# Computed ionisation energy, surface energy and band gap across films that contain indium

The ionisation energy, surface energy and band gap of 14 films that contain indium were computed in VASP at the PBEsol level and are listed here.

| crystal | crystal structure | film | ionisation energy (eV) | surface energy (J/m²) | band gap (eV) |
|---|---|---|---|---|---|
| Sc3In2N5(100) | C2/m | 14.0 Å | 3.8 | 2.93 | 0.26 |
| Al2GaInN4(100) | I-4 | 11.4 Å | 4.8 | 2.63 | 0.35 |
| AlIn2Cu3O6(100) | C2/m | 21.1 Å | 5.7 | 1.79 | 0.18 |
| GaInN2(11-20) | R3m | 10.1 Å | 5.3 | 1.41 | 0.68 |
| Al2Ga2InP5(100) | Imm2 | 7.8 Å | 5.3 | 0.86 | 1.04 |
| AlGaInP3(11-20) | P3m1 | 9.9 Å | 5.4 | 0.79 | 0.97 |
| InP(110) | zinc blende | 16.6 Å | 5.2 | 0.68 | 0.97 |
| AlIn4Sb2P3(11-20) | R3m | 6.4 Å | 5.0 | 0.59 | 0.37 |
| GaIn4As2P3(11-20) | R3m | 4.2 Å | 5.3 | 0.49 | 1.65 |
| InAs(11-20) | wurtzite | 10.7 Å | 5.0 | 0.48 | 0.82 |
| In5Bi2P3(100) | I-4m2 | 4.4 Å | 4.4 | 0.38 | 0.64 |
| LiInSe2(010) | Pna2_1 | 4.2 Å | 6.2 | 0.38 | 2.28 |
| ZnIn2Se4(101) | I-42m | 5.1 Å | 6.2 | 0.35 | 1.39 |
| CsInSe3(100) | P2_1/c | 8.0 Å | 4.7 | 0.08 | 1.77 |

The surface energy ranges from 0.08 J/m² for CsInSe3(100) to 2.93 J/m² for Sc3In2N5(100). Where the surface energy is higher, the band gap is usually smaller. Compare Al2Ga2InP5(100) with In5Bi2P3(100): the surface energy is 0.86 J/m² against 0.38 J/m², while the band gap is 1.04 eV against 0.64 eV, so Al2Ga2InP5(100) has the larger band gap despite the higher surface energy.